A comparison of substitution energy and distance to the site's neighbours among phosphorus-doped crystals that contain tellurium

For 9 phosphorus-doped crystals that contain tellurium, the substitution energy and distance to the site's neighbours were calculated with r2SCAN using the unnamed plane-wave code, and the results are collected in the following table.

```json
[
  {"crystal": "Hf5Te4", "crystal structure": "I4/m", "defect": "P-doped, cell of 27 atoms", "substitution energy (eV)": -0.53, "mean distance to neighbours (Å)": 2.6837},
  {"crystal": "PdTe", "crystal structure": "NiAs type", "defect": "P-doped, cell of 32 atoms", "substitution energy (eV)": 0.56, "mean distance to neighbours (Å)": 2.5025},
  {"crystal": "GaIn3GeTe5", "crystal structure": "Imm2", "defect": "P-doped, cell of 30 atoms", "substitution energy (eV)": 0.60, "mean distance to neighbours (Å)": 2.7002},
  {"crystal": "Mo3Te4", "crystal structure": "R-3", "defect": "P-doped, cell of 28 atoms", "substitution energy (eV)": 0.94, "mean distance to neighbours (Å)": 2.4267},
  {"crystal": "Sb3Te2", "crystal structure": "R-3m", "defect": "P-doped, cell of 65 atoms", "substitution energy (eV)": 1.09, "mean distance to neighbours (Å)": 3.1694},
  {"crystal": "Ag2HgGeTe3S", "crystal structure": "Cm", "defect": "P-doped, cell of 32 atoms", "substitution energy (eV)": 1.14, "mean distance to neighbours (Å)": 2.3762},
  {"crystal": "ZnCd2Hg3Te3S3", "crystal structure": "Cm", "defect": "P-doped, cell of 36 atoms", "substitution energy (eV)": 1.30, "mean distance to neighbours (Å)": 2.3123},
  {"crystal": "CdHgTeS", "crystal structure": "P-4m2", "defect": "P-doped, cell of 32 atoms", "substitution energy (eV)": 1.54, "mean distance to neighbours (Å)": 2.4927},
  {"crystal": "Bi4Te3S3", "crystal structure": "–", "defect": "P-doped, sheet, cell of 20 atoms", "substitution energy (eV)": 1.95, "mean distance to neighbours (Å)": 2.7286}
]
```

Neither a rising nor a falling tendency of the substitution energy with the distance to the site's neighbours can be made out in these data. Taking the 3 crystals that contain mercury as one group, their mean distance to the site's neighbours comes to 2.3937 Å, against 2.7018 Å for all other crystals in the table.

All defects considered here are neutral. Their energies are given for atoms exchanged with the pure elements.